# Point defects in crystals that contain indium: outward shift of the neighbours, maximum shift of a host atom, gap between filled and empty levels and defect formation energy

The rows hold 10 point defects in crystals that contain indium. Their outward shift of the neighbours, maximum shift of a host atom, gap between filled and empty levels and defect formation energy are calculated values, obtained with PBE in the unnamed code.

| crystal | crystal structure | defect | mean outward shift of neighbours (Å) | max. shift of a host atom (Å) | gap between filled and empty levels (eV) | defect formation energy (eV) |
|---|---|---|---|---|---|---|
| ScInO3 | P6_3/mmc | Sc-on-In antisite, cell of 30 atoms | −0.049 | 0.05 | 2.397 | −4.5 |
| Sc2GaInN4 | P3m1 | Ga-on-In antisite, cell of 32 atoms | −0.155 | 0.16 | 1.419 | −1.0 |
| AlInAs2 | Ima2 | Al-on-In antisite (site 1 of 2), cell of 32 atoms | −0.134 | 0.14 | 0.513 | −0.5 |
| GaInAsP | C222 | In-on-Ga antisite, −2.4% biaxial strain in the (110) plane, cell of 32 atoms | 0.130 | 0.14 | 0.296 | 0.4 |
| Al2GaIn3P6 | P-4m2 | In-on-Al antisite, cell of 24 atoms | 0.144 | 0.15 | 1.207 | 0.8 |
| Al2Ga4InSb7 | Cm | Al-on-Sb antisite (site 5 of 7), cell of 28 atoms | −0.121 | 0.16 | 0.000 | 1.6 |
| Al2In2Sb3As | Pm | Sb vacancy (site 3 of 6), cell of 31 atoms | −0.180 | 1.09 | 0.000 | 2.5 |
| Sc3InN4 | C2/m | N vacancy (next to 6 Sc), cell of 31 atoms | 0.088 | 0.10 | 0.000 | 3.6 |
| ScAlIn2O4 | P-3m1 | In-on-Sc antisite, cell of 32 atoms | 0.067 | 0.07 | 0.000 | 5.4 |
| ZnAlInO4 | R3m | Zn vacancy, cell of 48 atoms | 0.137 | 0.16 | 0.000 | 5.9 |

Sort the rows by gap between filled and empty levels, and the defect formation energy mostly falls. Compare the In-on-Al antisite in Al2GaIn3P6 with the Al-on-In antisite in AlInAs2. The gap between filled and empty levels is 1.207 eV for the In-on-Al antisite in Al2GaIn3P6 and 0.513 eV for the Al-on-In antisite in AlInAs2. The defect formation energy is 0.8 eV and −0.5 eV. So the In-on-Al antisite in Al2GaIn3P6 has the larger gap between filled and empty levels and yet the higher defect formation energy. Split the table. The 6 crystals that contain aluminium average 0.287 eV in gap between filled and empty levels, the remaining ones 1.028 eV.